Calculated density, elastic constant C11 and elastic constant C33 for crystals of three elements

UPET was used to calculate density, elastic constant C11 and elastic constant C33 at the PET-OMat-S level for 14 crystals of three elements, and the table reports the values obtained.

| crystal | density (g/cm³) | C11 (GPa) | C33 (GPa) |
|---|---|---|---|
| Si7PbC8 (P3m1) | 4.56 | 398 | 450.4 |
| ZrSi5N8 (R-3m) | 4.33 | 541 | 440.5 |
| Ni3SO6 (R3) | 5.38 | 313 | 247.9 |
| Al2Ni2Ag (R-3m) | 6.70 | 176 | 234.0 |
| Co2Ni3Si10 (R-3m) | 4.89 | 222 | 229.9 |
| Si2Ge3C (P3m1) | 4.26 | 147 | 189.6 |
| Fe2CoNi (I-4m2) | 8.43 | 197 | 188.7 |
| RbTaBr3 (P6_3/mmc) | 5.32 | 20 | 95.0 |
| Mn3Zn2Tl (P4/mmm) | 8.74 | 72 | 85.6 |
| ZrSeS (R3m) | 4.43 | 76 | 77.7 |
| ZrWTe8 (P422) | 7.09 | 60 | 62.7 |
| Na6SeC (P-6m2) | 2.04 | 2 | 42.0 |
| CsZr2P2 (I4/mmm) | 4.01 | 70 | 41.1 |
| K4BeSb2 (R-3m) | 2.35 | 23 | 32.2 |

Of all entries, Si7PbC8 has the highest elastic constant C33, 450.4 GPa, and K4BeSb2 the lowest, 32.2 GPa. In general, where the elastic constant C11 is higher, the elastic constant C33 is higher too. Compare CsZr2P2 (elastic constant C11 70 GPa, elastic constant C33 41.1 GPa) with RbTaBr3 (elastic constant C11 20 GPa, elastic constant C33 95.0 GPa). Here the crystal with the higher elastic constant C11 has the lower elastic constant C33. The comparison of K4BeSb2 with Na6SeC gives a further deviation. Although the elastic constant C11 of K4BeSb2 is higher (23 GPa against 2 GPa), the elastic constant C33 of K4BeSb2 is lower (32.2 GPa against 42.0 GPa).